This table collects calculated density and volume per atom for 13 crystals that contain tantalum, obtained with PBE as implemented in VASP. Unlike the other columns, the mean atomic mass follows from the formula alone and was not calculated.

```json
[
  {"crystal": "TaSi3", "structure": "F-43m", "density (g/cm³)": 6.0, "mean atomic mass (u)": 66.3, "volume per atom (Å³)": 18.3},
  {"crystal": "TaF4", "structure": "Im-3m", "density (g/cm³)": 7.5, "mean atomic mass (u)": 51.4, "volume per atom (Å³)": 11.4},
  {"crystal": "TaSi2", "structure": "P6/mmm", "density (g/cm³)": 8.8, "mean atomic mass (u)": 79.0, "volume per atom (Å³)": 14.9},
  {"crystal": "Sm3Ta", "structure": "Pm-3n", "density (g/cm³)": 9.2, "mean atomic mass (u)": 158.0, "volume per atom (Å³)": 28.5},
  {"crystal": "TaWSi4", "structure": "P4/mmm", "density (g/cm³)": 9.3, "mean atomic mass (u)": 79.5, "volume per atom (Å³)": 14.2},
  {"crystal": "Ta2PtS4", "structure": "Cmmm", "density (g/cm³)": 9.5, "mean atomic mass (u)": 97.9, "volume per atom (Å³)": 17.2},
  {"crystal": "TiTaAlWC4", "structure": "Ima2", "density (g/cm³)": 9.8, "mean atomic mass (u)": 61.0, "volume per atom (Å³)": 10.4},
  {"crystal": "NaTa2", "structure": "P6_3/mmc", "density (g/cm³)": 10.4, "mean atomic mass (u)": 128.3, "volume per atom (Å³)": 20.4},
  {"crystal": "Ta3RhN4", "structure": "P4/mmm", "density (g/cm³)": 13.0, "mean atomic mass (u)": 87.7, "volume per atom (Å³)": 11.2},
  {"crystal": "ZrTa3", "structure": "I4/mmm", "density (g/cm³)": 13.5, "mean atomic mass (u)": 158.5, "volume per atom (Å³)": 19.5},
  {"crystal": "Ta2H", "structure": "P4/mmm", "density (g/cm³)": 14.3, "mean atomic mass (u)": 121.0, "volume per atom (Å³)": 14.0},
  {"crystal": "Ta2H", "structure": "antifluorite", "density (g/cm³)": 14.3, "mean atomic mass (u)": 121.0, "volume per atom (Å³)": 14.0},
  {"crystal": "TaHg", "structure": "P-3m1", "density (g/cm³)": 15.7, "mean atomic mass (u)": 190.8, "volume per atom (Å³)": 20.1}
]
```

The density ranges from 6.0 g/cm³ for TaSi3 to 15.7 g/cm³ for TaHg. Where the density is higher, the mean atomic mass is in most cases higher too. This does not hold for Ta3RhN4 and Sm3Ta. The density of Ta3RhN4 is higher (13.0 g/cm³ against 9.2 g/cm³), while its mean atomic mass is lower (87.7 u against 158.0 u). Why is Sm3Ta less dense than Ta3RhN4 despite heavier atoms? Each atom of Sm3Ta takes up 28.5 Å³, against 11.2 Å³ in Ta3RhN4, and that accounts for the difference. Sm3Ta and TaWSi4 have nearly the same density (9.2 g/cm³ and 9.3 g/cm³) but clearly different values of mean atomic mass (158.0 u and 79.5 u). Split by whether they contain silicon, the crystals give mean values of density of 8.0 g/cm³ for the 3 that do and 11.7 g/cm³ for those that do not.